### Minimum direct gap, density, volume per atom and maximum zone-centre phonon frequency without LO shift for crystals that contain platinum: calculated values

Below, the minimum direct gap, density, volume per atom and maximum zone-centre phonon frequency without LO shift are listed for 10 crystals that contain platinum. These values were obtained from calculations with PBEsol in Quantum ESPRESSO 7.5.

| crystal | structure | minimum direct gap (eV) | density (g/cm³) | volume per atom (Å³) | max. phonon at Γ, no LO shift (cm⁻¹) |
|---|---|---|---|---|---|
| Li2PtH6 | Fm-3m | 4.29 | 4.98 | 8.0 | 2137.94 |
| Na2PtH6 | Fm-3m | 4.18 | 4.32 | 10.6 | 2115.40 |
| K2PtH6 | Fm-3m | 3.96 | 3.58 | 14.4 | 2104.75 |
| Rb2PtH6 | Fm-3m | 3.92 | 4.14 | 16.6 | 2105.27 |
| Cs2PtH6 | Fm-3m | 3.78 | 4.49 | 19.2 | 2101.50 |
| Li8PtO6 | R-3 | 2.21 | 4.58 | 8.4 | 654.34 |
| Cs2PtCl6 | Fm-3m | 1.94 | 4.24 | 29.3 | 333.81 |
| TaTlPt | half-Heusler | 1.04 | 15.83 | 20.3 | 169.56 |
| PtSnO4 | P2/m | 0.90 | 9.14 | 11.4 | 753.19 |
| Rb2PtI6 | Fm-3m | 0.25 | 5.43 | 38.3 | 184.22 |

Of all crystals listed, Li2PtH6 has the largest minimum direct gap, at 4.29 eV, and Rb2PtI6 the smallest, at 0.25 eV. Where the maximum zone-centre phonon frequency without LO shift is higher, the minimum direct gap is mostly larger too.

An exception is seen with PtSnO4 and Cs2PtCl6: PtSnO4 has the higher maximum zone-centre phonon frequency without LO shift (753.19 cm⁻¹ against 333.81 cm⁻¹), yet its minimum direct gap (0.90 eV) is smaller than that of Cs2PtCl6 (1.94 eV). A mean minimum direct gap of 4.03 eV is found for the 5 crystals that contain hydrogen, compared with 1.27 eV for the rest.